**Calculated mean nearest-neighbour distance, Fermi velocity and formation energy for crystals that contain oxygen**

The mean nearest-neighbour distance, Fermi velocity and formation energy of 13 crystals that contain oxygen were computed in VASP 6.6.1 at the PBE level and are listed here.

```
crystal	structure	mean nearest-neighbour distance (Å)	mean Fermi velocity (×10⁵ m/s)	formation energy (eV/atom)
In2CO	P4/mmm	2.3309	7.9	0.0317
W2CO	P-6m2	2.2067	5.3	-0.2904
VWCO	R3m	2.0740	4.0	-0.6869
MnO2	fluorite	2.0687	3.3	-1.2490
ZnSnO2	P4/mmm	2.3637	6.1	-0.8512
LiFeO2	R3m	2.0678	1.4	-1.4516
MnCdO2	R-3m	2.2735	2.3	-1.1382
GaAgO2	P3m1	1.9600	1.3	-0.9377
AlCuO2	R3m	1.8372	1.2	-1.6494
CoPdSeO	R3m	2.0804	2.0	-0.3380
GaCuO2	P3m1	1.9250	1.4	-1.0374
AlWCO	P3m1	1.9237	3.1	-0.6815
Nb2CO	P3m1	2.0243	2.8	-0.8543
```

In2CO has the highest Fermi velocity, 7.9 ×10⁵ m/s, while AlCuO2 has the lowest, 1.2 ×10⁵ m/s. In most pairs, the crystal with the higher Fermi velocity also has the larger mean nearest-neighbour distance. The tendency fails for AlWCO and LiFeO2. Although AlWCO has the higher Fermi velocity, 3.1 ×10⁵ m/s against 1.4 ×10⁵ m/s, its mean nearest-neighbour distance of 1.9237 Å is smaller than the 2.0678 Å of LiFeO2. Of the crystals listed, 5 contain carbon. Their mean Fermi velocity is 4.6 ×10⁵ m/s, while that of the others is 2.4 ×10⁵ m/s.